### Comparing ionisation energy, minimum direct gap and electron affinity in films with (100) faces that contain oxygen

Let me start with what is in the table: 6 films with (100) faces that contain oxygen and their ionisation energy, minimum direct gap and electron affinity, each value from a VASP calculation with LDA. For the structures, we used ones already relaxed with PBE, a separate method from the one used here.

| crystal | crystal structure | film | ionisation energy (eV) | minimum direct gap (eV) | electron affinity (eV) |
|---|---|---|---|---|---|
| TiO2(100) | P4_2/mnm | 11.6 Å | 7.94 | 1.95 | 6.0 |
| HfO2(100) | Pca2_1 | 10.5 Å | 7.40 | 3.94 | 3.5 |
| LiGeBO4(100) | I-4 | 4.6 Å | 7.25 | 3.72 | 3.5 |
| NaAuO2(100) | C2/m | 6.0 Å | 6.01 | 1.34 | 5.0 |
| ZrO2(100) | P4_2/nmc | 5.4 Å | 5.32 | 2.59 | 2.7 |
| La4Y2O9(100) | C2/m | 13.5 Å | 4.11 | 2.08 | 2.5 |

Of all the crystals here, TiO2(100) gives the largest electron affinity, 6.0 eV, and La4Y2O9(100) the smallest electron affinity, 2.5 eV. As a rough rule in this table, a larger electron affinity goes along with a higher ionisation energy, with some exceptions. One exception is NaAuO2(100) against HfO2(100): NaAuO2(100) has the larger electron affinity (5.0 eV against 3.5 eV), yet its ionisation energy is lower, 6.01 eV against 7.40 eV.